## Calculated lattice parameter c and density of crystals of space group Pmmm that contain phosphorus

The table lists the lattice parameter c and density of 8 crystals of space group Pmmm that contain phosphorus, which I calculated with PET-OMat-S in UPET. Whether every crystal here can be made is not something these calculations show. Some of them exist only on paper.

```
crystal	c (Å)	density (g/cm³)
Tl2Pt10AsP	8.0634	17.376
Ta3NbP4	7.1494	9.659
LiLaPbP2	6.5074	6.196
Sr2Tl2PN	7.4492	5.951
LiLaSnP2	6.3662	5.085
LiLaGeP2	5.8674	4.794
Sc2PBr2Cl	5.3593	3.516
CaLiAlP2	6.2693	1.889
```

Of all entries, Tl2Pt10AsP shows the highest density, at 17.376 g/cm³, while the lowest density belongs to CaLiAlP2, at 1.889 g/cm³. In general, where the lattice parameter c is larger, the density tends to be higher too.

One exception is Sr2Tl2PN: its lattice parameter c is larger than that of Ta3NbP4 (7.4492 Å against 7.1494 Å), yet its density is lower (5.951 g/cm³ against 9.659 g/cm³). I see a steady rise in the density along LiLaGeP2 4.794 g/cm³, LiLaSnP2 5.085 g/cm³, LiLaPbP2 6.196 g/cm³, a series in which one element moves down its group. The mean density is 4.491 g/cm³ for the 4 crystals that contain lithium and 9.126 g/cm³ for the remaining ones.